Crystals that contain sodium: calculated effective electron mass and effective hole mass

Below are 7 crystals that contain sodium. For each one, Quantum ESPRESSO 7.5 calculations at the r2SCAN level give the effective electron mass and effective hole mass shown. A separate PBE relaxation fixed the crystal structures before this step.

| crystal | structure | electron mass (mₑ) | hole mass (mₑ) |
|---|---|---|---|
| NaS | P6_3/mmc | 0.509 | 1.0 |
| Ba2NaLiPd2H6 | P-3m1 | 0.484 | 0.6 |
| Na3ClO | Pm-3m | 0.378 | 2.0 |
| Na3I2Cl | P-3m1 | 0.351 | 0.9 |
| Na3BrO | Pm-3m | 0.324 | 1.7 |
| Na3IO | Pm-3m | 0.296 | 1.5 |
| Na2ZnS2 | Ibam | 0.268 | 0.8 |

The effective electron mass goes up and down with no clear dependence on the effective hole mass. Of all entries, Na3ClO shows the largest effective hole mass (2.0 mₑ) and Ba2NaLiPd2H6 the smallest (0.6 mₑ). The 3 crystals that contain oxygen have a mean effective hole mass of 1.7 mₑ. The others average 0.8 mₑ.